Films that contain indium: surface energy and minimum direct gap

For 9 films that contain indium, we calculated the surface energy and minimum direct gap with PBE in Quantum ESPRESSO 7.5, and the results are collected in the table below.

```
crystal,crystal structure,film,surface energy (J/m²),minimum direct gap (eV)
InP(11-20),wurtzite,4.2 Å,0.4,2.054
CsInI2(10-10),P-3m1,17.9 Å,0.1,2.571
AlIn4As4P(11-20),R3m,4.3 Å,0.4,1.721
AlInO3(11-20),R3m,6.6 Å,1.1,1.572
Al2In3P5(11-20),R3m,4.1 Å,0.5,2.113
InSb(110),zinc blende,18.8 Å,0.4,0.252
AlGaInP3(010),Cm,8.0 Å,0.7,1.607
InTe(100),I4/mcm,12.9 Å,0.1,0.382
Ga2InN3(100),Cmc2_1,5.0 Å,1.6,1.104
```

The surface energy and the minimum direct gap do not appear to be related in any systematic way here.